Below are the effective electron mass and elastic constant C12 of 8 crystals that contain beryllium. All values come from PBEsol calculations run in VASP.

```
crystal,structure,electron mass (mₑ),C12 (GPa)
Be4Se3O,P-43m,0.37,66.3
Be4SeS3,P-43m,0.34,62.2
Be2GeSnAs4,I-4,0.29,49.8
BeCd2Te2Se,P3m1,0.10,39.7
Be2Cd3Se4S,I-4m2,0.12,34.5
BeH2,P3_121,0.58,20.1
K4BeSb2,R-3m,0.25,8.8
BeSeO4,I-4,0.78,-11.4
```

Here, elastic constant C12 seems unrelated to effective electron mass. Among these crystals, Be4Se3O has the highest elastic constant C12 (66.3 GPa) and BeSeO4 the lowest (-11.4 GPa).